Crystals of space group R3m that contain selenium, lattice parameter a and Poisson's ratio

For 10 crystals of space group R3m that contain selenium I computed the lattice parameter a and Poisson's ratio using PBEsol+D3 as implemented in SIESTA 5.4.2. The values are collected below.

```
crystal    a (Å)  Poisson's ratio
MgCdSe2     4.25             0.38
In2SeS      3.94             0.29
InBiTeSe2   4.17             0.34
ZnCdSe2     4.13             0.38
Ga2TeSe     3.93             0.27
ZnSnSe2     3.96             0.32
Al2TeSe     3.90             0.26
BiSbSe3     4.10             0.25
Al2SeS      3.63             0.26
In2TeSe     4.17             0.29
```

Crystals with a larger lattice parameter a mostly have a higher Poisson's ratio as well, though not without exceptions. Compare BiSbSe3 with Ga2TeSe: the first has the larger lattice parameter a (4.10 Å against 3.93 Å) and still the lower Poisson's ratio (0.25 against 0.27). In the series Al2TeSe 0.26, Ga2TeSe 0.27, In2TeSe 0.29, where only one element changes down its group, the Poisson's ratio increases every time.